Calculated lattice parameter c, density and volume per atom are given for 6 crystals of space group I4/mcm that contain nickel. The calculations were done with SevenNet-0 in SevenNet 0.13.0.

| crystal | c (Å) | density (g/cm³) | volume per atom (Å³) |
|---|---|---|---|
| Ni2B | 4.310 | 8.083 | 8.779 |
| Ta2Ni | 4.904 | 14.737 | 15.797 |
| Nb2Ni | 4.928 | 8.517 | 15.891 |
| Hf2Ni | 5.175 | 12.857 | 17.895 |
| Zr2Ni | 5.297 | 7.190 | 18.564 |
| In2Ni | 5.684 | 8.166 | 19.543 |

Sorted by volume per atom, the crystals fall in exactly the same order as sorted by lattice parameter c. The lattice parameter c ranges from 4.310 Å for Ni2B to 5.684 Å for In2Ni.